### Crystals that contain copper: density of states near the Fermi level, Grüneisen parameter, volume per atom and maximum zone-centre phonon frequency without LO shift

In this section I turn to 10 crystals that contain copper. Their density of states near the Fermi level, Grüneisen parameter, volume per atom and maximum zone-centre phonon frequency without LO shift, as listed below, come from calculations with PBEsol that I carried out in Quantum ESPRESSO.

```
crystal     structure  DOS within 0.2 eV of the Fermi level (states/eV per atom)  Grüneisen parameter at 300 K  volume per atom (Å³)  max. phonon at Γ, no LO shift (cm⁻¹)
Al2CuAu          P2/m                                                      0.310                         2.427                 14.86                                362.33
Al3Cu      Cu3Au type                                                      0.351                         2.411                 14.69                                341.14
CuRu           P4/mmm                                                      1.336                         2.391                 12.53                                261.05
CuPd        CsCl type                                                      0.997                         2.211                 12.98                                224.66
AlCuRh2        P4/mmm                                                      1.018                         1.970                 12.81                                318.72
LiCu2Si       Heusler                                                      0.221                         1.945                 11.38                                452.74
HfAlCu2       Heusler                                                      0.297                         1.783                 14.41                                264.28
ScCu2Si2       I4/mmm                                                      0.227                         1.726                 14.21                                526.00
MgCu2     cubic Laves                                                      0.417                         1.701                 13.83                                321.50
Cu3AsSe4        P-43m                                                      0.397                         0.880                 20.96                                220.18
```

The largest Grüneisen parameter in the table belongs to Al2CuAu and the smallest to Cu3AsSe4. I have looked for a pattern linking Grüneisen parameter and density of states near the Fermi level in these data and found none that is clear. Similar Grüneisen parameters do not imply similar densities of states near the Fermi level, as Al3Cu and CuRu show: 2.411 and 2.391 in Grüneisen parameter, but 0.351 states/eV per atom and 1.336 states/eV per atom in density of states near the Fermi level.